## Crystals that contain titanium: mean nearest-neighbour distance and density from calculations

What you see in the table are the mean nearest-neighbour distance and density of 6 crystals that contain titanium, calculated with PBEsol+U using SIESTA. Keep in mind that the mean atomic mass comes from the formula, not from the calculations.

| crystal | structure | mean atomic mass (u) | mean nearest-neighbour distance (Å) | density (g/cm³) |
|---|---|---|---|---|
| TiO2 | P6_222 | 26.6 | 1.825 | 2.2 |
| TiO2 | P6_3/mmc | 26.6 | 1.822 | 1.8 |
| CaTi2PbO6 | P4/mmm | 43.9 | 2.114 | 6.1 |
| ZrHf2TiO8 | C222 | 52.0 | 2.016 | 6.4 |
| Ba2TiSnO6 | P4mm | 53.7 | 2.163 | 6.6 |
| ZrTiPb2O6 | R3m | 64.9 | 2.094 | 8.1 |

The mean atomic mass and the density mostly go up together here. Where the mean atomic mass is higher, the density is usually higher too. Density is the mean atomic mass divided by the volume per atom. With the mass in u and the volume in Å³, multiplying by 1.6605 gives g/cm³. The density is highest for ZrTiPb2O6 (8.1 g/cm³) and lowest for TiO2 (P6_3/mmc) (1.8 g/cm³).